## A survey of films that contain manganese by calculated density of states near the Fermi level, surface energy, net spin moment per atom and work function

Calculations with PBEsol in VASP supply the density of states near the Fermi level, surface energy, net spin moment per atom and work function of the 12 films that contain manganese gathered in the following table.

<table>
<tr><th>crystal</th><th>crystal structure</th><th>film</th><th>DOS within 0.2 eV of the Fermi level (states/eV per atom)</th><th>surface energy (J/m²)</th><th>net moment per atom (μB)</th><th>work function (eV)</th></tr>
<tr><td>Na2MnN2(11-20)</td><td>P-3m1</td><td>4.5 Å</td><td>0.43</td><td>0.2</td><td>0.18</td><td>2.1</td></tr>
<tr><td>NaMnSb(100)</td><td>P4/nmm</td><td>6.5 Å</td><td>0.44</td><td>0.5</td><td>0.99</td><td>3.2</td></tr>
<tr><td>VMnO4(100)</td><td>Cmmm</td><td>12.6 Å</td><td>0.49</td><td>0.8</td><td>0.56</td><td>6.3</td></tr>
<tr><td>MnSi(001)</td><td>P2_13</td><td>8.9 Å</td><td>0.57</td><td>2.5</td><td>0.76</td><td>4.3</td></tr>
<tr><td>Mn2NiPd(110)</td><td>P4/mmm</td><td>8.1 Å</td><td>0.57</td><td>1.9</td><td>2.18</td><td>4.6</td></tr>
<tr><td>RbMnSb(100)</td><td>P4/nmm</td><td>6.9 Å</td><td>0.58</td><td>0.3</td><td>1.00</td><td>2.2</td></tr>
<tr><td>MnCoGe2(100)</td><td>C2/m</td><td>5.5 Å</td><td>0.62</td><td>1.9</td><td>0.88</td><td>4.3</td></tr>
<tr><td>Mn2CoAu(110)</td><td>P4/mmm</td><td>6.3 Å</td><td>0.74</td><td>1.9</td><td>2.29</td><td>4.6</td></tr>
<tr><td>MnCo2WP2(100)</td><td>Pmn2_1</td><td>7.1 Å</td><td>0.91</td><td>2.6</td><td>0.44</td><td>4.8</td></tr>
<tr><td>MnCoNiPd(110)</td><td>Pmm2</td><td>6.4 Å</td><td>0.96</td><td>2.0</td><td>1.63</td><td>4.9</td></tr>
<tr><td>Mn2Fe3(100)</td><td>C2/m</td><td>11.5 Å</td><td>1.20</td><td>3.3</td><td>1.90</td><td>4.2</td></tr>
<tr><td>MnFe5(100)</td><td>C2/m</td><td>3.4 Å</td><td>1.44</td><td>3.1</td><td>2.49</td><td>4.4</td></tr>
</table>

Broadly, the density of states near the Fermi level and the surface energy move in the same direction: the higher the one, the higher the other, with some exceptions. For Mn2CoAu(110), the density of states near the Fermi level of 0.74 states/eV per atom exceeds the 0.57 states/eV per atom of MnSi(001), yet its surface energy is lower, 1.9 J/m² against 2.5 J/m², contrary to the trend. In the comparison of RbMnSb(100) with VMnO4(100), the tendency is also broken. Here RbMnSb(100) shows the higher density of states near the Fermi level, 0.58 states/eV per atom as opposed to 0.49 states/eV per atom, but a surface energy of 0.3 J/m² that is lower than the 0.8 J/m² of VMnO4(100). Across the table, the density of states near the Fermi level is highest for MnFe5(100) (1.44 states/eV per atom) and lowest for Na2MnN2(11-20) (0.43 states/eV per atom).